**Point defects in crystals that contain gallium: distance to the site's neighbours and change in volume per atom**

What follows is a table of 16 point defects in crystals that contain gallium together with their distance to the site's neighbours and change in volume per atom. The values are not measured but calculated, using LDA as implemented in CP2K.

| crystal | crystal structure | defect | mean distance to neighbours (Å) | change in volume (%) |
|---|---|---|---|---|
| Al2Ga2SnO8 | C2/m | 6.25% Cl | 2.449 | 7.24 |
| Ga2InBi2Sb | P3m1 | Pb-doped, cell of 24 atoms | 2.934 | 2.81 |
| AlGa2N3 | Immm | 6.67% C | 2.074 | 0.86 |
| GaIn2As3 | I-4m2 | 10% Cd | 2.577 | −0.40 |
| Al3Ga2As3P2 | Cm | 12.5% S | 2.424 | −0.17 |
| Ga3Te4 | Fd-3m | 8.33% Zn | 2.622 | −0.76 |
| GaP | zinc blende | Cd-doped, cell of 32 atoms | 2.468 | 1.16 |
| Al2Ga2AsP3 | Amm2 | 12.5% Cd | 2.505 | 1.12 |
| GaS | P6_3/mmc | Cd-doped, −2.25% biaxial strain in the (0001) plane, cell of 32 atoms | 2.465 | −1.09 |
| GaIn3Se4 | Pm | 8.33% Sn | 2.639 | 0.20 |
| GaAlN2 | P3m1 | 25% Sn | 2.169 | 5.03 |
| AlGa4P5 | R3m | As-doped, cell of 30 atoms | 2.407 | 0.75 |
| Ga2InSb2As | P3m1 | P-doped, cell of 24 atoms | 2.506 | −0.86 |
| GaN | Cmc2_1 | Mg-doped, +1.2% biaxial strain in the (11-20) plane, cell of 32 atoms | 2.044 | 0.24 |
| AlGa2InSb3P | Pm | Ge-doped, cell of 32 atoms | 2.632 | 0.60 |
| Ga4As3P | R3m | 6.25% Zn | 2.389 | −0.33 |

Among these crystals the change in volume per atom is largest for Al2Ga2SnO8 with 6.25% Cl, at 7.24 %, and smallest for Cd-doped GaS, at −1.09 %. The change in volume per atom and the distance to the site's neighbours of these crystals do not appear to be related in any clear way. A mean change in volume per atom of 2.20 % is found for the 7 crystals that contain aluminium, and of 0.11 % for the rest.